### Calculated formation energy, density and volume per atom of crystals of space group I-4m2

We report here the formation energy, density and volume per atom of 9 crystals of space group I-4m2, as calculated at the PET-OMat-S level in UPET 0.3.1. Mean atomic masses were computed from the chemical formulae and do not depend on the calculations. It should be borne in mind that some of these crystals are purely hypothetical, and calculations of this type do not reveal which of them can be made.

| crystal | formation energy (eV/atom) | mean atomic mass (u) | density (g/cm³) | volume per atom (Å³) |
|---|---|---|---|---|
| NbAl2Ir | −0.4801 | 84.77 | 9.06 | 15.533 |
| MgTa2PbN4 | −0.2853 | 81.18 | 11.18 | 12.060 |
| LaCoNiGe2 | −0.6242 | 80.36 | 7.63 | 17.480 |
| MnNiSb | −0.2142 | 78.46 | 7.56 | 17.245 |
| GaIn2P3 | −0.2749 | 65.38 | 4.43 | 24.491 |
| CoNi2Ru3Si3 | 0.0406 | 62.64 | 7.45 | 13.960 |
| Al2GaAs3 | −0.4303 | 58.08 | 4.08 | 23.631 |
| TiFePdSi2 | −0.4620 | 53.26 | 6.22 | 14.209 |
| CaLiGaP2 | −0.7230 | 35.74 | 3.17 | 18.750 |

The density broadly decreases as the volume per atom increases across the table. This tendency is not without exceptions. LaCoNiGe2 has a larger volume per atom than TiFePdSi2 (17.480 Å³ against 14.209 Å³), yet its density is higher (7.63 g/cm³ against 6.22 g/cm³). Of LaCoNiGe2 and TiFePdSi2, the former occupies more volume per atom yet is denser. The difference lies in the mean atomic mass, which is 80.36 u for LaCoNiGe2 and 53.26 u for TiFePdSi2. The 3 crystals that contain gallium have a mean volume per atom of 22.291 Å³, compared with 15.081 Å³ for the remainder.